Calculations with LDA in GPAW give the formation energy, bulk modulus and shear modulus of the 10 crystals that contain hafnium shown in the table.

| crystal | formation energy (eV/atom) | bulk modulus (GPa) | shear modulus (GPa) |
|---|---|---|---|
| HfTaC2 (P4/mmm) | -0.872 | 314 | 230.1 |
| HfN (rock salt) | -2.147 | 310 | 177.8 |
| ZrHfN2 (P4/mmm) | -2.174 | 297 | 175.6 |
| HfNbN2 (P4/mmm) | -1.785 | 329 | 164.8 |
| HfO2 (fluorite) | -3.850 | 289 | 125.5 |
| SrHfO3 (cubic perovskite) | -3.678 | 188 | 109.4 |
| HfGeO4 (I-4m2) | -2.826 | 205 | 62.5 |
| HfPdPb (half-Heusler) | -0.536 | 137 | 56.8 |
| ZrHfGe2 (P4/mmm) | -0.755 | 130 | 53.8 |
| HfAlNi2 (Heusler) | -0.669 | 189 | 49.8 |

Crystals with a higher bulk modulus generally have a higher shear modulus. HfNbN2 departs from this: its bulk modulus is higher than that of HfN (329 GPa against 310 GPa), yet its shear modulus is lower (164.8 GPa against 177.8 GPa).